Using VASP with PBE+U, we computed the volume per atom, formation energy and maximum atomic spin moment of 12 crystals of space group Ima2, and the table reports the results. The column for the mean atomic mass is derived from the formula rather than from the calculations.

```
crystal,mean atomic mass (u),volume per atom (Å³),formation energy (eV/atom),max. spin moment of an atom (μB)
Li2MgFeF7,20.6,12.31,-3.168,4.44
Ti2V2O7,28.1,12.37,-2.766,1.93
Ca2CrNiO5,30.1,12.78,-2.381,2.29
NbVSeO6,35.4,14.45,-2.173,1.02
Zr2Mn2O7,36.8,13.89,-2.698,4.64
Sr2ScCrO5,39.1,14.92,-3.070,2.87
KVWO6,41.1,14.91,-2.309,0.00
Sr2CrInO5,46.9,14.59,-2.604,2.89
Sr2MnInO5,47.2,14.41,-2.538,3.74
GaCd2NiO5,48.1,12.22,-1.463,1.54
Ta2CdFeO7,58.4,13.01,-2.655,3.77
TaCrTlO6,59.3,16.15,-2.175,0.00
```

Of all entries, GaCd2NiO5 shows the highest formation energy and Li2MgFeF7 the lowest, at −1.463 eV/atom and −3.168 eV/atom respectively. Crystals with a higher formation energy tend to have a smaller maximum atomic spin moment, although the trend is not strict. Sr2MnInO5 runs against this trend. Its formation energy is higher than that of Ti2V2O7 (−2.538 eV/atom against −2.766 eV/atom), yet its maximum atomic spin moment is larger (3.74 μB against 1.93 μB).